I calculated the lattice parameter c, band gap, density and formation energy for 10 crystals with the wurtzite structure with WC, using Quantum ESPRESSO, and put the results in the table below.

```
crystal  c (Å)  band gap (eV)  density (g/cm³)  formation energy (eV/atom)
WN        6.43           0.00            14.10                      -0.214
WC        5.99           0.00            13.06                       0.460
WAs       8.86           0.00            12.63                       0.432
WP        8.15           0.00            11.17                       0.073
NbN       5.98           0.00             6.86                      -0.904
ZnTe      7.05           1.25             5.72                      -0.382
BAs       5.57           1.03             5.21                      -0.006
AlSb      7.14           0.94             4.24                      -0.134
SiGe      6.45           0.34             3.94                       0.028
MgSe      6.79           2.49             3.27                      -1.233
```

Split the table by whether the crystals contain tungsten: the 4 that do average 0.00 eV in band gap, the others 1.01 eV. As a rule, a higher density goes along with a smaller band gap in this table, though it doesn't hold for every pair. It doesn't hold for ZnTe and SiGe. With 5.72 g/cm³ against 3.94 g/cm³, ZnTe has the higher density of the two, yet its band gap (1.25 eV) is larger than that of SiGe (0.34 eV). WC band gaps are typically on the small side compared with measurements.